### The minimum direct gap and electron affinity of films that contain tellurium

For 9 films that contain tellurium, the minimum direct gap and electron affinity were calculated with rSCAN using GPAW and are given below. Before the calculations, each crystal structure was relaxed with PBEsol.

| crystal | crystal structure | film | minimum direct gap (eV) | electron affinity (eV) |
|---|---|---|---|---|
| Na2Te(110) | antifluorite | 10.2 Å | 2.58 | 2.374 |
| BaLiTeF(100) | P4/nmm | 8.9 Å | 2.39 | 1.712 |
| Zn3Te2S(11-20) | P3m1 | 6.2 Å | 2.33 | 3.660 |
| ZnHgTeSe(11-20) | P3m1 | 4.3 Å | 2.30 | 3.580 |
| CdTe(110) | zinc blende | 11.4 Å | 1.72 | 3.822 |
| InCuTeS(11-20) | R3m | 4.2 Å | 1.35 | 3.906 |
| GaInTeS(100) | Pmn2_1 | 8.2 Å | 0.90 | 5.003 |
| Zn5Si5Te2C5S3(11-20) | – | 8 Å, Te at the surface | 0.81 | 3.884 |
| GeTe(11-20) | R3m | 10.4 Å | 0.75 | 4.240 |

At the extremes of minimum direct gap lie Na2Te(110), with 2.58 eV, and GeTe(11-20), with 0.75 eV. Crystals with a larger electron affinity tend to have a smaller minimum direct gap. Compared with BaLiTeF(100), Na2Te(110) has a larger electron affinity, 2.374 eV against 1.712 eV, and nevertheless a larger minimum direct gap, 2.58 eV against 2.39 eV.